## Overview of the calculated maximum atomic spin moment and gap between filled and empty levels of point defects in crystals that contain nitrogen

Calculations with PBE0, carried out in the unnamed plane-wave code, provided the maximum atomic spin moment and gap between filled and empty levels of the 11 point defects in crystals that contain nitrogen given in the table. All calculations were performed on structures previously relaxed with PBEsol.

| crystal | crystal structure | defect | max. spin moment of an atom (μB) | gap between filled and empty levels (eV) |
|---|---|---|---|---|
| Si3N4 | I-43d | 8.33% Al | 0.07 | 0.000 |
| Sc2GaIn2N5 | R3m | N interstitial, cell of 31 atoms | 0.18 | 0.000 |
| Ge2SnN4 | P2_1/m | Ga-doped, cell of 42 atoms | 0.42 | 1.043 |
| Ga3In2AsN4 | P1 | Be-doped, cell of 30 atoms | 0.23 | 1.177 |
| InAlN2 | Cm | C-doped, cell of 36 atoms | 0.38 | 1.601 |
| HfSi4GeN8 | Pm | Si vacancy (site 2 of 4), cell of 41 atoms | 0.91 | 1.614 |
| AlAsN2O | Cc | Hg-doped, cell of 30 atoms | 0.37 | 1.824 |
| Sn3N4 | P31c | Sn vacancy (site 1 of 2), cell of 27 atoms | 0.75 | 1.958 |
| Si3Ge3N8 | C2 | Ge vacancy (site 1 of 2), cell of 27 atoms | 0.53 | 2.103 |
| BC2N | P222_1 | N interstitial, −0.8% biaxial strain in the (010) plane, cell of 65 atoms | 0.27 | 3.412 |
| GaN | zinc blende | Fe-doped, cell of 32 atoms | 3.74 | 3.549 |

The maximum atomic spin moments and gaps between filled and empty levels in the table are broadly correlated: crystals with a larger maximum atomic spin moment mostly show a larger gap between filled and empty levels. Counter to this tendency, the gap between filled and empty levels of the Si vacancy in HfSi4GeN8 (1.614 eV) is smaller than that of the N interstitial in BC2N (3.412 eV), even though the maximum atomic spin moment of the Si vacancy in HfSi4GeN8 is larger (0.91 μB vs 0.27 μB). When the crystals are divided according to whether they contain indium, the mean gap between filled and empty levels is 0.926 eV for the 3 that do and 1.938 eV for those that do not.